Calculated lattice parameter a, formation energy and maximum atomic spin moment for crystals of space group I-43m that contain oxygen

Each row of the table is one of 7 crystals of space group I-43m that contain oxygen, and the columns give the lattice parameter a, formation energy and maximum atomic spin moment. These numbers were not measured but calculated, with PBE+U in VASP.

| crystal | a (Å) | formation energy (eV/atom) | max. spin moment of an atom (μB) |
|---|---|---|---|
| K3CrO3 | 10.80 | −1.73 | 2.9 |
| Ni3As4O6F6 | 8.04 | −1.94 | 1.8 |
| Ni3Bi4O6F6 | 8.30 | −2.00 | 1.8 |
| Rb3GdO3 | 11.45 | −2.02 | 6.9 |
| Ni3Sb4O6F6 | 8.20 | −2.05 | 1.8 |
| Sr4Mn6MoO16 | 9.87 | −2.34 | 3.9 |
| Mg4V6WO16 | 9.41 | −2.47 | 1.9 |

In this table, a larger lattice parameter a mostly comes with a larger maximum atomic spin moment. We should read this as a tendency, since not every pair of crystals follows it. One exception is given by K3CrO3 and Sr4Mn6MoO16, with values of lattice parameter a of 10.80 Å and 9.87 Å and values of maximum atomic spin moment of 2.9 μB and 3.9 μB. Here the crystal with the larger lattice parameter a, K3CrO3, has the smaller maximum atomic spin moment. On average, the lattice parameter a is 8.18 Å for the 3 crystals that contain nickel and 10.38 Å for all the others.